Calculations with LDA in SIESTA 5.4.2 provided the effective hole mass and effective electron mass of 11 crystals that contain sodium, which are presented in the following table. The geometries were taken from an earlier relaxation with PBE. The mean atomic mass is determined by the formula of each crystal and is therefore independent of the calculations.

```
crystal     structure  hole mass (mₑ)  mean atomic mass (u)  electron mass (mₑ)
Na2TaAsO6         R-3             2.1                    40                0.45
NaLiTaNbS6         R3             1.0                    50                0.54
NaLiTa2O6          R3             2.6                    49                0.86
Na2Li2B2O5         P1             3.5                    15                0.59
NaLiAg2Te2      P-3m1             0.1                    83                0.06
NaLi7O4          R-3m             3.1                    11                0.48
NaS             P-62m             1.0                    28                0.37
NaLiCu2Te2      P-3m1             0.2                    69                0.09
Na2TaNbS6          R3             0.8                    51                0.46
NaLiTaNbO6         R3             2.8                    40                1.31
NaLi7B4O10         P1             2.8                    12                0.69
```

On the whole, a higher mean atomic mass is accompanied by a smaller effective hole mass. NaLiTa2O6 and NaS go against this tendency. NaLiTa2O6 has the higher mean atomic mass of the two (49 u against 28 u). Yet its effective hole mass is larger: 2.6 mₑ against 1.0 mₑ. Crystals that contain oxygen, 6 in number, show a mean effective hole mass of 2.8 mₑ, while the others show 0.6 mₑ. Na2Li2B2O5 shows the largest effective hole mass in the set, 3.5 mₑ, while the smallest effective hole mass, 0.1 mₑ, is found for NaLiAg2Te2.